**Calculated density of states near the Fermi level and Fermi velocity for crystals of two elements**

We take 8 crystals of two elements and compare their density of states near the Fermi level and Fermi velocity, calculated with WC using Elk. The crystal structures were relaxed beforehand with PBEsol, a different method from the one used here. The formula alone gives the mean atomic mass. It does not depend on the calculations.

| crystal | structure | DOS within 0.2 eV of the Fermi level (states/eV per atom) | mean Fermi velocity (×10⁵ m/s) | mean atomic mass (u) |
|---|---|---|---|---|
| YAu2 | I4/mmm | 0.362 | 6.45 | 161 |
| LiZn | Fd-3m | 0.305 | 10.12 | 36 |
| WMo | Imma | 0.527 | 7.13 | 140 |
| GeSn | NiAs type | 0.512 | 9.82 | 96 |
| TiH2 | fluorite | 0.567 | 1.93 | 17 |
| SiPb2 | fluorite | 0.413 | 7.95 | 147 |
| AuPd | CsCl type | 0.663 | 4.71 | 152 |
| HgTe | P6_3/mmc | 0.537 | 3.37 | 164 |

The highest Fermi velocity belongs to LiZn, at 10.12 ×10⁵ m/s, and the lowest Fermi velocity to TiH2, at 1.93 ×10⁵ m/s. On the whole, the crystals with a higher Fermi velocity are the ones with a lower density of states near the Fermi level. Compare GeSn and YAu2. The Fermi velocity of GeSn is higher (9.82 ×10⁵ m/s against 6.45 ×10⁵ m/s), but its density of states near the Fermi level is higher (0.512 states/eV per atom against 0.362 states/eV per atom).